This entry gives the calculated mean nearest-neighbour distance and interlayer binding energy for 11 sheets that contain selenium, obtained with PET-OMat-S+D3(BJ) in UPET.

```
crystal                      form  mean nearest-neighbour distance (Å)  binding energy of the two layers (J/m²)
Bi2TeSe2     parallel, Se over Se                               2.9427                                     0.18
GaSe      turned 180°, Se over Se                               2.4629                                     0.19
HfSe2        parallel, Se over Se                               2.6692                                     0.25
Al2TeSe      parallel, Se over Al                               2.5529                                     0.27
PtSeS      turned 180°, Se over S                               2.4422                                     0.30
Sc2CdSe4  turned 180°, Se over Sc                               2.5542                                     0.32
SnSeS        parallel, Se over Sn                               2.6420                                     0.32
BiSbSe3   turned 180°, Se over Sb                               2.8585                                     0.34
HfSeS     turned 180°, Se over Hf                               2.5833                                     0.36
MoSe2        parallel, Se over Se                               2.5278                                     0.37
PtSe2        parallel, Se over Pt                               2.5162                                     0.48
```

Knowing the mean nearest-neighbour distance of a crystal here says little about its interlayer binding energy. Of all entries, PtSe2 has the highest interlayer binding energy (0.48 J/m²) and Bi2TeSe2 the lowest interlayer binding energy (0.18 J/m²).